# Calculated minimum direct gaps for crystals of space group P-4m2

The minimum direct gaps shown here for 13 crystals of space group P-4m2 were obtained by calculation, with SCAN as the method and VASP 6.6.1 as the program. The structures used here were not relaxed with the same method. They had been relaxed earlier with PBEsol. The column for mean atomic mass is determined by the formula alone, not by the calculations.

```
crystal,mean atomic mass (u),minimum direct gap (eV)
Zn2NCl,45.05,0.90
Si7Ge,33.65,0.92
RbTiCuN2,44.98,1.42
HfGeO4,52.52,1.49
ZrGeO4,37.98,1.53
LaNbO4,49.30,2.40
Zr3TiO8,37.46,2.72
HfTiO4,48.39,2.77
YTaO4,55.64,3.25
Si2SnCO8,26.24,3.78
TiSi2SnO8,29.23,4.22
Zr3HfO8,48.35,4.68
ZrHf3O8,62.89,4.89
```

In this set, the mean atomic mass does not follow the minimum direct gap in any recognisable way. No crystal in the table exceeds ZrHf3O8 in minimum direct gap, which reaches 4.89 eV there, and none falls below Zn2NCl, at 0.90 eV. Among the crystals, 10 contain oxygen. Their mean minimum direct gap is 3.17 eV, whereas that of the others is 1.08 eV.